This table holds calculated longitudinal speed of sound and density of 19 crystals of space group P6/mmm that contain boron. Method: PBEsol, program: VASP 6.6.1.

```
crystal	longitudinal speed of sound (km/s)	density (g/cm³)
Mg3TiB8	11.0	3.1
ScB2	11.2	3.7
YB2	8.7	5.2
VB2	11.1	5.2
Sc3HfB8	9.5	5.6
YZr3B8	9.4	5.9
FeB2	9.1	6.1
ZrB2	9.6	6.2
HfTi3B8	9.7	6.5
NbB2	9.2	7.0
MoB2	8.5	7.5
LaAg3B2	4.9	8.7
LaRu3B2	6.2	9.7
LuB2	6.6	10.0
Hf3NbB8	7.6	10.3
HfB2	7.3	11.4
HfTa3B8	7.0	12.2
TaB2	7.0	12.4
WB2	6.5	13.1
```

A lower density is mostly found in crystals whose longitudinal speed of sound is higher. HfTi3B8 does not fit this trend. Its longitudinal speed of sound is higher than that of YB2 (9.7 km/s against 8.7 km/s), yet its density is higher (6.5 g/cm³ against 5.2 g/cm³). HfTa3B8 is also an exception. Its longitudinal speed of sound is higher than that of LaAg3B2 (7.0 km/s against 4.9 km/s), yet its density is higher (12.2 g/cm³ against 8.7 g/cm³). The highest density belongs to WB2 (13.1 g/cm³), the lowest to Mg3TiB8 (3.1 g/cm³).